Lattice parameter c and shear modulus of crystals of space group R3c

This entry collects lattice parameter c and shear modulus for 13 crystals of space group R3c. None of the values is measured: I calculated all of them in the unnamed code with r2SCAN.

```
crystal    c (Å)  shear modulus (GPa)
ScInO3   14.4631                 76.1
ScGaO3   13.7529                 83.5
GaInS3   17.1592                 22.3
LiNbO3   13.8864                 66.9
HfCdO3   14.3844                 80.2
GdGaO3   13.0517                 79.9
ZrCdO3   14.5189                 71.6
AlGaO3   13.1861                132.5
LiTaO3   13.8010                 93.0
NaBiO3   14.1672                 63.5
LuGaO3   13.5887                 75.4
ScAlO3   13.1586                109.9
AlInO3   13.3328                108.3
```

- A higher shear modulus mostly goes with a smaller lattice parameter c in this table.
- Compare ScInO3 and LiNbO3. Although the shear modulus of ScInO3 (76.1 GPa) is higher than that of LiNbO3 (66.9 GPa), the lattice parameter c of ScInO3 (14.4631 Å) is larger than that of LiNbO3 (13.8864 Å).
- HfCdO3 and LuGaO3 depart from the tendency as well. Although HfCdO3 has the higher shear modulus of the two (80.2 GPa versus 75.4 GPa), its lattice parameter c (14.3844 Å) is larger than that of LuGaO3 (13.5887 Å).
- I compared the 3 crystals that contain aluminium with the remainder. Their mean shear modulus is 116.9 GPa, that of the others 71.2 GPa.